## Summary of band gap and mean nearest-neighbour distance across crystals that contain oxygen

The table below gives the band gap and mean nearest-neighbour distance of 10 crystals that contain oxygen, all calculated with PBE in CP2K.

| crystal | band gap (eV) | mean nearest-neighbour distance (Å) |
|---|---|---|
| HfSiO4 (P2) | 4.82 | 1.72 |
| Ba2SrHf3O9 (Cmmm) | 3.60 | 2.25 |
| La2YTaO7 (Cmmm) | 3.42 | 2.16 |
| ZrTiPb2O6 (Fm-3m) | 2.28 | 2.17 |
| Ga4SiO8 (C2/m) | 2.23 | 1.85 |
| NaLaSeO (R3m) | 2.04 | 2.64 |
| SrSn2PbO6 (Amm2) | 1.05 | 2.20 |
| NbMoO4 (P-42_1m) | 0.00 | 2.01 |
| BaSrFeBiO6 (F-43m) | 0.00 | 2.15 |
| HfTaO4 (P2_1/c) | 0.00 | 2.04 |

Comparing band gap with mean nearest-neighbour distance across these crystals, I find no recognisable pattern. Compare La2YTaO7 and BaSrFeBiO6: nearly equal in mean nearest-neighbour distance (2.16 Å, 2.15 Å), yet clearly apart in band gap (3.42 eV, 0.00 eV). Of all the crystals here, NaLaSeO has the largest mean nearest-neighbour distance (2.64 Å) and HfSiO4 the smallest (1.72 Å). Whether all of these crystals can be made is not something calculations like these can settle. Some of them exist only on paper.